I calculated the work function, mean nearest-neighbour distance and surface energy of 10 films that contain silicon with LDA, using CP2K, and the values are collected in the table below.

| crystal | crystal structure | film | work function (eV) | mean nearest-neighbour distance (Å) | surface energy (J/m²) |
|---|---|---|---|---|---|
| CoSi2(110) | fluorite | 7.5 Å | 5.19 | 2.27 | 2.11 |
| SiGe2C(11-20) | P3m1 | 5.3 Å | 4.97 | 2.02 | 1.13 |
| NiSi(001) | P2_13 | 8.9 Å | 4.89 | 2.28 | 1.16 |
| Si3Ge2C(11-20) | P3m1 | 7.2 Å | 4.71 | 2.11 | 0.89 |
| MoSi2(110) | I4/mmm | 11.4 Å | 4.68 | 2.53 | 2.59 |
| VSi2(0001) | P6_222 | 8.4 Å | 4.57 | 2.45 | 2.54 |
| TiSi(001) | Pnma | 7.5 Å | 4.20 | 2.42 | 2.87 |
| ZrSiGe(110) | F222 | 6.6 Å | 4.12 | 2.56 | 2.13 |
| TiSi2(100) | Fddd | 4.7 Å | 4.06 | 2.42 | 2.34 |
| Ti2SiGe(100) | C2/m | 6.5 Å | 3.84 | 2.59 | 1.31 |

- The spread in work function is set by CoSi2(110), at 5.19 eV, and Ti2SiGe(100), at 3.84 eV.
- Where the work function is larger, the mean nearest-neighbour distance is mostly smaller.
- I'd point out MoSi2(110) and TiSi2(100) as a counterexample. MoSi2(110) has a work function of 4.68 eV and TiSi2(100) one of 4.06 eV, while their mean nearest-neighbour distances are 2.53 Å and 2.42 Å, so the mean nearest-neighbour distance of MoSi2(110) is larger.